## Calculated shear modulus, Debye temperature and formation energy of crystals of space group P1

The table lists the calculated shear modulus, Debye temperature and formation energy of 8 crystals of space group P1, obtained with MACE-MPA-0 in MACE.

```
crystal         shear modulus (GPa)  elastic Debye temperature (K)  formation energy (eV/atom)
MgCd2HgS4                      14.8                          202.1                       -0.71
MgZn3Cd4O8                     28.1                          305.5                       -1.49
Zr3Hf3O2                       57.5                          309.6                       -1.44
LuScSiGeO7                     59.6                          486.9                       -3.08
LuTaO4                         64.7                          379.9                       -3.41
Co2NiCu3Ir2                    78.8                          360.5                        0.12
Ta4Nb2C2N                     101.1                          393.9                       -0.66
ZnCd3Si2Ge2O12                103.2                          607.7                       -1.76
```

ZnCd3Si2Ge2O12 has the highest Debye temperature in the table, at 607.7 K, and MgCd2HgS4 the lowest, at 202.1 K. A higher shear modulus tends to go with a higher Debye temperature. The tendency does not hold for Co2NiCu3Ir2 and LuScSiGeO7: the shear modulus of Co2NiCu3Ir2 is higher (78.8 GPa against 59.6 GPa), while its Debye temperature is lower (360.5 K against 486.9 K).